**Films with (11-20) faces compared by density of states near the Fermi level and work function**

Here we have 16 films with (11-20) faces, and for each one the density of states near the Fermi level and work function were calculated with r2SCAN, using the unnamed plane-wave code. The geometries used here come from an earlier relaxation with PBE.

```
crystal,crystal structure,film,DOS within 0.2 eV of the Fermi level (states/eV per atom),work function (eV)
Ti2AlC(11-20),P6_3/mmc,7.7 Å,0.7,3.149
ZrHfNbN3(11-20),P3m1,8.0 Å,0.5,3.295
Zr2Hf2N3(11-20),R3m,4.8 Å,0.7,3.333
CaSi2(11-20),R-3m,7.8 Å,0.2,3.594
Hf3NbC4(11-20),R-3m,4.9 Å,0.4,3.702
TiNb3N4(11-20),P-6m2,5.9 Å,0.6,4.076
TaVC2(11-20),R-3m,9.2 Å,0.4,4.094
HfWN2(11-20),P-6m2,5.9 Å,0.7,4.248
Ge2SnPb3C2(11-20),P3m1,10.3 Å,0.3,4.402
WN(11-20),WC type,11.5 Å,0.5,4.497
Al4CuIr(11-20),R-3m,8.3 Å,0.4,4.548
Ni3CuSn2(11-20),P-6m2,6.5 Å,0.7,4.578
TaN(11-20),–,"10 Å, Ta at the surface",0.4,4.586
VSiC2(11-20),P3m1,4.7 Å,0.4,4.610
CoNiPt(11-20),P3m1,6.6 Å,0.8,4.674
Al2AsP(11-20),R-3m,16.4 Å,0.3,4.749
```

Al2AsP(11-20) comes out with the largest work function in the table, 4.749 eV, while Ti2AlC(11-20) has the smallest, 3.149 eV. Sorting by density of states near the Fermi level leaves the work functions scattered, so for this set there is no clear link between them. Averaged over the 4 crystals that contain hafnium, the work function is 3.644 eV. For the remaining ones it is 4.296 eV.